## Calculated maximum shift of a host atom and outward shift of the neighbours of tin vacancies

The table below lists the maximum shift of a host atom and outward shift of the neighbours of 18 tin vacancies, all calculated with LDA in VASP 6.6.1.

```
crystal	crystal structure	defect	max. shift of a host atom (Å)	mean outward shift of neighbours (Å)
SiGe2Sn	R3m	Sn vacancy (site 1 of 2), cell of 31 atoms	0.66	-0.5
SiSn	P3m1	Sn vacancy (next to 4 Sn), cell of 23 atoms	0.61	-0.6
Ge2Sn	P3m1	Sn vacancy (site 2 of 2), cell of 23 atoms	0.57	-0.4
Si2GeSn	Pmm2	Sn vacancy, +2% biaxial strain in the (001) plane, cell of 31 atoms	0.55	-0.4
SiGeSn2	P3m1	Sn vacancy (next to 1 Ge and 3 Si), cell of 31 atoms	0.48	-0.4
NaSnP	P6_3mc	Sn vacancy, cell of 23 atoms	0.36	-0.3
Si3Ge4Sn	P-43m	Sn vacancy, cell of 31 atoms	0.34	-0.3
Cd2SnO4	spinel	Sn vacancy, cell of 27 atoms	0.26	0.3
Mg2SiSnN4	I-4	Sn vacancy, cell of 31 atoms	0.25	0.3
Ge2SnTe2Se	P3m1	Sn vacancy, cell of 23 atoms	0.25	0.1
Ta3SnS6	P6_3/mcm	Sn vacancy, cell of 39 atoms	0.20	-0.1
ZrSnTe	P4/nmm	Sn vacancy, cell of 23 atoms	0.19	-0.1
Sn4Se3S5	R3m	Sn vacancy (next to 3 S and 3 Se), cell of 23 atoms	0.17	0.0
Si4SnC5	R3m	Sn vacancy, cell of 39 atoms	0.16	0.0
SiGeSn2O8	Cmm2	Sn vacancy (site 1 of 2), cell of 23 atoms	0.12	0.1
Ta3Sn	Pm-3n	Sn vacancy, cell of 31 atoms	0.09	-0.1
CuSn	NiAs type	Sn vacancy, cell of 31 atoms	0.08	0.0
HfPdSn	half-Heusler	Sn vacancy, cell of 23 atoms	0.02	0.0
```

On the whole, the outward shift of the neighbours and the maximum shift of a host atom run against each other: where the outward shift of the neighbours is larger, the maximum shift of a host atom tends to be smaller. Not every crystal fits, though. The Sn vacancy in Cd2SnO4 has an outward shift of the neighbours of 0.3 Å against -0.1 Å for the Sn vacancy in Ta3Sn, but its maximum shift of a host atom, at 0.26 Å, is larger than the 0.09 Å of the Sn vacancy in Ta3Sn.

We also see an exception in the Sn vacancy in Mg2SiSnN4 compared with the Sn vacancy in CuSn. At 0.3 Å, the Sn vacancy in Mg2SiSnN4 has a larger outward shift of the neighbours than the Sn vacancy in CuSn (0.0 Å), but a larger maximum shift of a host atom (0.25 Å against 0.08 Å). The mean maximum shift of a host atom is 0.42 Å among the 7 crystals that contain germanium and 0.22 Å among the rest.